## Sheets that contain manganese: band gap and net spin moment per atom

Below are band gap and net spin moment per atom for 7 sheets that contain manganese. Every value comes from HSEsol calculations done in VASP. Before these calculations, all crystal structures had been relaxed with PBE.

| crystal | band gap (eV) | net moment per atom (μB) |
|---|---|---|
| Mn2SbPSe6 | 0.000 | 0.80 |
| MnPtSe3S | 0.505 | 0.50 |
| MnPtSeS3 | 0.887 | 0.50 |
| MnPTe3 | 0.000 | 0.96 |
| MnPtSe2S2 | 0.601 | 0.50 |
| MnBiSbTe4 | 1.039 | 0.71 |
| MnFeP2Te6 | 0.000 | 0.45 |

The largest net spin moment per atom in the table belongs to MnPTe3 (0.96 μB), the smallest net spin moment per atom to MnFeP2Te6 (0.45 μB). Across these crystals, net spin moment per atom and band gap do not follow each other in any evident way. Averaged over the 3 crystals that contain sulfur, the net spin moment per atom is 0.50 μB. The remaining crystals average 0.73 μB.